Films with (110) faces: mean nearest-neighbour distance, electron affinity and surface energy

The table gives mean nearest-neighbour distance, electron affinity and surface energy for 9 films with (110) faces, calculated with HSE06 in VASP 6.6.1.

| crystal | crystal structure | film | mean nearest-neighbour distance (Å) | electron affinity (eV) | surface energy (J/m²) |
|---|---|---|---|---|---|
| SiN2(110) | Pa-3 | 7.9 Å | 1.582 | 4.463 | 4.8 |
| TaNO(110) | P2_1/c | 7.0 Å | 1.964 | 3.123 | 1.8 |
| AlInP2(110) | I-42d | 8.0 Å | 2.384 | 3.818 | 0.8 |
| Mg3BN3(110) | P4/mmm | 6.5 Å | 1.740 | 2.809 | 0.8 |
| SnS2(110) | I-42d | 10.1 Å | 2.344 | 4.598 | 0.6 |
| MgZnSe2(110) | I-42d | 8.2 Å | 2.444 | 3.295 | 0.4 |
| CdZnS2(110) | I-42d | 4.0 Å | 2.314 | 3.280 | 0.3 |
| Pb3TeSe2(110) | P2/m | 11.4 Å | 2.924 | 3.999 | 0.3 |
| TlCl(110) | rock salt | 11.2 Å | 3.124 | 2.840 | 0.2 |

At the ends of the surface energy range stand TlCl(110), with 0.2 J/m², and SiN2(110), with 4.8 J/m². Surface energy and mean nearest-neighbour distance tend to move in opposite directions in this table. AlInP2(110) and CdZnS2(110) go against this tendency. The surface energy of AlInP2(110) is 0.8 J/m² and that of CdZnS2(110) is 0.3 J/m², but the mean nearest-neighbour distance of AlInP2(110), 2.384 Å, is larger than that of CdZnS2(110), 2.314 Å. The 3 crystals that contain nitrogen have a mean surface energy of 2.5 J/m², the others one of 0.4 J/m².